Point defects in crystals that contain germanium: outward shift of the neighbours and density of states near the Fermi level

Calculated values, PBEsol in the unnamed code: outward shift of the neighbours and density of states near the Fermi level for 12 point defects in crystals that contain germanium, one row per crystal.

| crystal | crystal structure | defect | mean outward shift of neighbours (Å) | DOS within 0.4 eV of the Fermi level (states/eV per atom) |
|---|---|---|---|---|
| Ti2SiGe | P2/m | Si vacancy, +1.5% biaxial strain in the (001) plane, cell of 23 atoms | -0.014 | 0.728 |
| ThRu2Ge2 | I4/mmm | Ru vacancy, cell of 24 atoms | -0.239 | 0.551 |
| Hf4Co7Ge6 | Im-3m | Co vacancy (4-fold site), cell of 33 atoms | -0.075 | 0.529 |
| Ta2SiGe | Pmm2 | Ta vacancy (next to 4 Ge, 2 Si and 6 Ta), cell of 31 atoms | -0.081 | 0.495 |
| LaIr3Ge2 | P6/mmm | La vacancy, cell of 35 atoms | -0.019 | 0.409 |
| RhGe | P2_13 | Ge-on-Rh antisite, cell of 32 atoms | 0.031 | 0.398 |
| NiPdSiGe | P2_1/m | Ni vacancy, cell of 31 atoms | -0.103 | 0.333 |
| SrAlGe | P-6m2 | Sr vacancy, cell of 23 atoms | -0.201 | 0.269 |
| PdPtGe | Pm | Pt-on-Pd antisite (site 1 of 3), cell of 27 atoms | -0.011 | 0.226 |
| Si7Ge | R3 | Si vacancy (site 1 of 3), cell of 31 atoms | -0.410 | 0.184 |
| Si5GeSnC | Cm | Ge-on-C antisite, cell of 32 atoms | 0.387 | 0.162 |
| Si3GeC2 | Cmc2_1 | Ge vacancy, cell of 23 atoms | -0.250 | 0.152 |

The outward shift of the neighbours runs from -0.410 Å for the Si vacancy in Si7Ge up to 0.387 Å for the Ge-on-C antisite in Si5GeSnC. Sorting by the outward shift of the neighbours does not bring the density of states near the Fermi level into any recognisable order.